Density of states near the Fermi level, work function and mean nearest-neighbour distance of films with (001) faces that contain aluminium

Quantum ESPRESSO 7.5 was used with PBEsol for all entries. The table holds density of states near the Fermi level, work function and mean nearest-neighbour distance. It covers 15 films with (001) faces that contain aluminium.

| crystal | crystal structure | film | DOS within 0.2 eV of the Fermi level (states/eV per atom) | work function (eV) | mean nearest-neighbour distance (Å) |
|---|---|---|---|---|---|
| AlCo2Ru2(001) | – | 7 Å, Co at the surface | 1.6 | 4.450 | 2.51 |
| AlCu2Ru2(001) | – | 7 Å, Cu at the surface | 1.1 | 4.842 | 2.56 |
| LaAl4Co(001) | Pmma | 6.9 Å | 0.9 | 3.237 | 2.55 |
| NbAl2(001) | – | 12 Å, Nb at the surface | 0.9 | 5.067 | 2.81 |
| AlMoGe(001) | – | 8 Å, Al at the surface | 0.8 | 3.431 | 2.61 |
| Al6Ni5Pd(001) | C2/m | 6.1 Å | 0.6 | 4.782 | 2.46 |
| Al2Ni(001) | – | 12 Å, Ni at the surface | 0.6 | 4.539 | 2.53 |
| AlAs(001) | rock salt | 7.9 Å | 0.5 | 4.858 | 2.58 |
| CrAl2FeGe2(001) | P-4m2 | 23.0 Å | 0.5 | 4.498 | 2.51 |
| Al(001) | – | 12 Å, Al at the surface | 0.4 | 4.298 | 2.83 |
| MnAl2ReSn2(001) | P-4m2 | 12.2 Å | 0.4 | 4.599 | 2.64 |
| Al2Cu(001) | – | 12 Å, Cu at the surface | 0.4 | 4.204 | 2.60 |
| Al3Ag(001) | C2/m | 14.4 Å | 0.3 | 4.170 | 2.74 |
| Al2Cu3(001) | C2/m | 8.5 Å | 0.3 | 4.415 | 2.46 |
| AlPt(001) | P2_13 | 12.2 Å | 0.2 | 4.552 | 2.55 |

Sort the crystals by work function. The density of states near the Fermi level then shows no clear order. Among these crystals, NbAl2(001) has the largest work function. LaAl4Co(001) has the smallest one.